Crystals that contain aluminium: Debye temperature and bulk modulus

For 9 crystals that contain aluminium, Debye temperature and bulk modulus as calculated with MACE-MPA-0 using MACE.

\begin{tabular}{lrrr}
\hline
crystal & structure & elastic Debye temperature (K) & bulk modulus (GPa) \\
\hline
V3AlC2 & P6\_3/mmc & 753.17 & 232 \\
VAlNi2O6 & R3 & 634.85 & 193 \\
Al2Ru & I4/mmm & 587.59 & 175 \\
AlGaFe2Co4 & P4/nmm & 515.36 & 214 \\
ZrTaAlC & P3m1 & 439.08 & 152 \\
Li2Al2SeS3 & C2 & 366.69 & 43 \\
Al8In2Sb2As3P5 & Cm & 341.05 & 74 \\
AlInAg2Te4 & I-4 & 160.03 & 37 \\
AlGaIn6Te7S & Cm & 147.89 & 19 \\
\hline
\end{tabular}

Mostly, a crystal with a higher Debye temperature also has a higher bulk modulus. VAlNi2O6 and AlGaFe2Co4 go against this. VAlNi2O6 has the higher Debye temperature (634.85 K against 515.36 K) but a lower bulk modulus (193 GPa against 214 GPa). 3 crystals contain indium. Their mean bulk modulus is 43 GPa, that of the others 168 GPa. The highest bulk modulus belongs to V3AlC2 at 232 GPa, the lowest bulk modulus to AlGaIn6Te7S at 19 GPa.